Calculated surface energy, mean nearest-neighbour distance and work function of films with (10-10) faces that contain tin

Below are 7 films with (10-10) faces that contain tin with their surface energy, mean nearest-neighbour distance and work function. The values come from PBE calculations in the unnamed plane-wave code.

| crystal | crystal structure | film | surface energy (J/m²) | mean nearest-neighbour distance (Å) | work function (eV) |
|---|---|---|---|---|---|
| PtSn3Te8(10-10) | P-3m1 | 3.7 Å | 0.2 | 2.851 | 4.555 |
| InSn(10-10) | NiAs type | 8.0 Å | 0.3 | 3.069 | 4.060 |
| SnPb2Te2Se(10-10) | P-3m1 | 3.9 Å | 0.4 | 2.938 | 4.045 |
| Ba4CdHgSn2(10-10) | R-3m | 8.7 Å | 0.5 | 3.518 | 2.754 |
| AuSn(10-10) | NiAs type | 7.6 Å | 0.5 | 2.830 | 4.141 |
| CuPd3Sn4(10-10) | P-3m1 | 3.6 Å | 0.8 | 2.601 | 4.416 |
| La2Sn(10-10) | P6_3/mmc | 19.7 Å | 0.8 | 3.185 | 3.191 |

The largest work function belongs to PtSn3Te8(10-10) (4.555 eV) and the smallest to Ba4CdHgSn2(10-10) (2.754 eV). On the whole, the work function is smaller where the mean nearest-neighbour distance is larger. Compare PtSn3Te8(10-10) with AuSn(10-10): the mean nearest-neighbour distance is 2.851 Å and 2.830 Å respectively, so PtSn3Te8(10-10) has the larger mean nearest-neighbour distance, yet its work function is larger (4.555 eV against 4.141 eV).